For 11 crystals with the spinel structure that contain sulfur, the density and volume per atom were calculated with r2SCAN, using VASP 6.6.1. The results are given in the following table.

```
crystal  density (g/cm³)  volume per atom (Å³)
Ga2CdS4            4.462                  20.2
ZnCr2S4            3.956                  17.8
MnCr2S4            3.676                  18.5
Cr2HgS4            5.266                  19.5
Ti2CuS4            3.844                  17.7
Lu2CdS4            5.774                  24.3
Co2CuS4            4.912                  15.0
Sc2CdS4            3.497                  22.4
Co2PdS4            5.407                  15.5
MgIn2S4            4.034                  22.5
CuIr2S4            7.965                  17.2
```

Within this set, the volume per atom gives no clear indication of the density. The relation used throughout is that density is the mean atomic mass, in u, divided by the volume per atom, in Å³, times 1.6605 for a result in g/cm³. The mean volume per atom is 22.3 Å³ among the 3 crystals that contain cadmium and 18.0 Å³ among the remainder.